The table lists the electronic permittivity and band gap of 9 crystals that contain yttrium, calculated with r2SCAN+D3(BJ)-ATM in the unnamed plane-wave code. Relaxation of the structures had been carried out beforehand with r2SCAN. Mean atomic masses are given for reference and were obtained from the formulae, not from the calculations.

\begin{tabular}{lrrrr}
\hline
crystal & structure & electronic relative permittivity & band gap (eV) & mean atomic mass (u) \\
\hline
Li2YSbTe4 & P2/m & 11.0 & 1.1 & 91.9 \\
Li2YSbTe2Se2 & P2/m & 9.5 & 0.9 & 79.7 \\
Li2YSbSe4 & P2/m & 8.6 & 1.4 & 67.6 \\
YCuO2 & R-3m & 4.6 & 2.9 & 46.1 \\
La2YCu3O6 & C2/m & 4.6 & 2.8 & 54.4 \\
LuYO3 & C2/m & 4.2 & 4.7 & 62.4 \\
Y2O3 & P-3m1 & 4.1 & 4.7 & 45.2 \\
YNbO4 & C2/m & 4.0 & 3.8 & 41.0 \\
YScSi2O7 & C2 & 3.2 & 5.3 & 27.5 \\
\hline
\end{tabular}

Crystals with a higher electronic permittivity tend to have a higher mean atomic mass as well, though not without exceptions. One departure from this is found for YCuO2 compared with LuYO3. The electronic permittivity is higher for YCuO2 (4.6 against 4.2), but the mean atomic mass is lower (46.1 u against 62.4 u).